Using the unnamed code and r2SCAN, the Debye temperature and isotopically pure lattice thermal conductivity at 300 K were calculated for 8 crystals that contain oxygen, as listed in the table below.

| crystal | structure | elastic Debye temperature (K) | lattice thermal conductivity at 300 K, single isotopes (W/(m K)) |
|---|---|---|---|
| Si3GeO8 | C2/m | 1061.7 | 45 |
| Ga2O3 | R-3c | 627.0 | 15 |
| ZrO2 | P2_1/c | 581.9 | 11 |
| Ta2O5 | Pmmn | 405.8 | 13 |
| Mg2ZnCdO4 | P3m1 | 401.4 | 22 |
| CaWO4 | I4_1/a | 354.5 | 3 |
| ZnCdO2 | P3m1 | 279.4 | 6 |
| BaWO4 | I4_1/a | 264.9 | 2 |

Looking at the Debye temperature, BaWO4 is at the low end of the table with 264.9 K and Si3GeO8 at the high end with 1061.7 K. Crystals with a higher Debye temperature mostly have a higher isotopically pure lattice thermal conductivity at 300 K as well. ZrO2 does not fit this tendency. Its Debye temperature is higher than that of Mg2ZnCdO4 (581.9 K against 401.4 K), yet its isotopically pure lattice thermal conductivity at 300 K is lower (11 W/(m K) against 22 W/(m K)).